We computed density, formation energy and volume per atom with SevenNet-l3i5 in SevenNet for 8 crystals that contain silicon, and the table gives the results.

```json
[
  {"crystal": "Ni3PtSi2Pb2", "structure": "Pm", "density (g/cm³)": 10.51, "formation energy (eV/atom)": -0.291, "volume per atom (Å³)": 16.6},
  {"crystal": "Ru8Si7Ge", "structure": "R3", "density (g/cm³)": 8.27, "formation energy (eV/atom)": -0.597, "volume per atom (Å³)": 13.5},
  {"crystal": "LuFe6Si3Ge3", "structure": "P-6m2", "density (g/cm³)": 7.88, "formation energy (eV/atom)": -0.431, "volume per atom (Å³)": 13.2},
  {"crystal": "Co6Si5Ge", "structure": "Pmm2", "density (g/cm³)": 6.90, "formation energy (eV/atom)": -0.418, "volume per atom (Å³)": 11.4},
  {"crystal": "Ti2NiPtSi4", "structure": "Pm", "density (g/cm³)": 6.36, "formation energy (eV/atom)": -0.520, "volume per atom (Å³)": 15.1},
  {"crystal": "SiGe3O8", "structure": "Cc", "density (g/cm³)": 5.59, "formation energy (eV/atom)": -1.842, "volume per atom (Å³)": 9.3},
  {"crystal": "Zr3SiO8", "structure": "Pmm2", "density (g/cm³)": 5.23, "formation energy (eV/atom)": -2.952, "volume per atom (Å³)": 11.4},
  {"crystal": "BaIn2Si2O8", "structure": "P-3", "density (g/cm³)": 4.02, "formation energy (eV/atom)": -2.359, "volume per atom (Å³)": 17.5}
]
```

As a rule, crystals with a higher density here also have a higher formation energy, though not every pair follows it. The tendency does not hold for Ru8Si7Ge compared with Co6Si5Ge. Although the density of Ru8Si7Ge is higher, at 8.27 g/cm³ against 6.90 g/cm³, its formation energy of −0.597 eV/atom is lower than the −0.418 eV/atom of Co6Si5Ge.